**Computed elastic constant C11, mean nearest-neighbour distance and elastic constant C33 for crystals of space group R-3m that contain lead**

Here are 12 crystals of space group R-3m that contain lead, each with its elastic constant C11, mean nearest-neighbour distance and elastic constant C33 as calculated using MACE-MPA-0 in MACE.

```json
[
  {"crystal": "ZnPbS2", "C11 (GPa)": 75, "mean nearest-neighbour distance (Å)": 2.697, "C33 (GPa)": 119},
  {"crystal": "HgPbS2", "C11 (GPa)": 60, "mean nearest-neighbour distance (Å)": 2.850, "C33 (GPa)": 83},
  {"crystal": "ZnPb6S7", "C11 (GPa)": 14, "mean nearest-neighbour distance (Å)": 2.921, "C33 (GPa)": 80},
  {"crystal": "ZnPbTe2", "C11 (GPa)": 55, "mean nearest-neighbour distance (Å)": 3.007, "C33 (GPa)": 73},
  {"crystal": "CdPbSe2", "C11 (GPa)": 74, "mean nearest-neighbour distance (Å)": 2.944, "C33 (GPa)": 73},
  {"crystal": "ZnPb3Te4", "C11 (GPa)": 36, "mean nearest-neighbour distance (Å)": 3.151, "C33 (GPa)": 65},
  {"crystal": "Cd2Pb3Te4Se", "C11 (GPa)": 62, "mean nearest-neighbour distance (Å)": 3.112, "C33 (GPa)": 64},
  {"crystal": "CdPbTe2", "C11 (GPa)": 62, "mean nearest-neighbour distance (Å)": 3.128, "C33 (GPa)": 62},
  {"crystal": "CdPb3Te4", "C11 (GPa)": 57, "mean nearest-neighbour distance (Å)": 3.205, "C33 (GPa)": 60},
  {"crystal": "ZnPb6Te7", "C11 (GPa)": 26, "mean nearest-neighbour distance (Å)": 3.206, "C33 (GPa)": 59},
  {"crystal": "Ca3In3CdPb", "C11 (GPa)": 41, "mean nearest-neighbour distance (Å)": 3.357, "C33 (GPa)": 56},
  {"crystal": "SnPbCl4", "C11 (GPa)": 52, "mean nearest-neighbour distance (Å)": 3.029, "C33 (GPa)": 47}
]
```

No crystal in the table has an elastic constant C33 above that of ZnPbS2, which comes to 119 GPa, and none falls below that of SnPbCl4, at 47 GPa. A higher elastic constant C33 tends to go with a smaller mean nearest-neighbour distance in this table. One pair that breaks the pattern is ZnPb3Te4 and SnPbCl4. Although ZnPb3Te4 has a higher elastic constant C33 (65 GPa, compared with 47 GPa for SnPbCl4), its mean nearest-neighbour distance is larger (3.151 Å, compared with 3.029 Å). Those 3 crystals that contain sulfur come out at 94 GPa for the mean elastic constant C33, and the remaining crystals at 62 GPa.